### Computed maximum atomic spin moments of crystals of space group P6/mmm

The table below lists the maximum atomic spin moments of 10 crystals of space group P6/mmm, calculated with PBEsol in GPAW 26.7.0. The structures were not relaxed in these runs. They had been relaxed earlier with PBE. The mean atomic mass column was taken from the formula, not from the calculations.

```
crystal,max. spin moment of an atom (μB),mean atomic mass (u)
CrMoB4,1.74,31.86
YMn6Si4Ge2,1.86,52.01
ScFe5,1.99,54.03
TiFe6Ge6,1.61,62.98
YMn6Si2Ge2Sn2,2.03,65.95
ZrFe6Ge6,1.79,66.31
HfFe6Ge6,1.72,73.03
CoCu2Ag,1.70,73.47
LuNi5,0.29,78.07
ScMn6Sn6,2.26,83.60
```

The data showed no consistent trend between the mean atomic mass and the maximum atomic spin moment.